The maximum zone-centre phonon frequency without LO shift and density given here for 10 crystals of space group Amm2 come from MACE-MPA-0 calculations in MACE. The mean atomic mass is taken from the formula, not from any calculation.

| crystal | max. phonon at Γ, no LO shift (cm⁻¹) | density (g/cm³) | mean atomic mass (u) |
|---|---|---|---|
| Zr2SiSnO8 | 822.96 | 5.60 | 38.1 |
| KLaZr2O6 | 752.98 | 5.14 | 45.6 |
| Mn3W3B4 | 663.94 | 12.59 | 76.0 |
| HfGeO3 | 580.93 | 6.97 | 59.8 |
| BaTiO3 | 543.51 | 5.74 | 46.6 |
| Al5Cu | 285.75 | 3.52 | 33.1 |
| NiPtGe | 261.87 | 12.80 | 108.8 |
| Ta2Co5Ir | 248.06 | 13.83 | 106.1 |
| ScVPt2 | 210.86 | 12.19 | 121.5 |
| Ni3Au3Sn2 | 168.11 | 12.65 | 125.6 |

Where the mean atomic mass is higher, the maximum zone-centre phonon frequency without LO shift is mostly lower. Against this, Mn3W3B4 has a higher mean atomic mass than Al5Cu (76.0 u against 33.1 u) but a higher maximum zone-centre phonon frequency without LO shift (663.94 cm⁻¹ against 285.75 cm⁻¹). Of these crystals, Zr2SiSnO8 has the highest maximum zone-centre phonon frequency without LO shift, at 822.96 cm⁻¹, and Ni3Au3Sn2 the lowest maximum zone-centre phonon frequency without LO shift, at 168.11 cm⁻¹.